Table of computed density and maximum zone-centre phonon frequency without LO shift for crystals that contain nitrogen

The table below lists the density and maximum zone-centre phonon frequency without LO shift of 13 crystals that contain nitrogen. All values were calculated with PET-OMAD-S in UPET.

| crystal | density (g/cm³) | max. phonon at Γ, no LO shift (cm⁻¹) |
|---|---|---|
| TaW3N4 (Amm2) | 16.0 | 551.66 |
| Hf2Nb5N7 (C2/m) | 10.1 | 619.87 |
| TiNb5N6 (Cmmm) | 8.0 | 613.43 |
| Sn3N4 (I-43d) | 6.7 | 698.81 |
| Hf3Si3N8 (P31c) | 6.5 | 944.27 |
| Ga3InSb2N6 (P3m1) | 6.4 | 686.15 |
| HfSi4PbN8 (Pm) | 5.9 | 1013.55 |
| AlGa4N5 (R3m) | 5.6 | 759.33 |
| ZrSiGeN4 (I2_12_12_1) | 5.3 | 842.83 |
| AlB3Sb2N2 (Pmm2) | 5.0 | 1458.80 |
| Al4Ga2Sb5N (P3m1) | 4.6 | 699.97 |
| Si3N4 (I-43d) | 3.5 | 910.73 |
| Sc3Al2BN6 (P3m1) | 3.4 | 1170.09 |

The density ranges from 3.4 g/cm³ for Sc3Al2BN6 to 16.0 g/cm³ for TaW3N4. In general, the maximum zone-centre phonon frequency without LO shift tends to be lower where the density is higher. A counterexample is provided by Hf3Si3N8 and Al4Ga2Sb5N. With a density of 6.5 g/cm³, Hf3Si3N8 exceeds the 4.6 g/cm³ of Al4Ga2Sb5N in this respect, yet its maximum zone-centre phonon frequency without LO shift is higher: 944.27 cm⁻¹, as opposed to 699.97 cm⁻¹ for Al4Ga2Sb5N. Among the crystals in the table, 4 contain aluminium. Their mean density is 4.6 g/cm³, compared with 7.6 g/cm³ for the remainder.

These calculations make no statement about whether the crystals can all be obtained, and certain of them are known only as computed structures.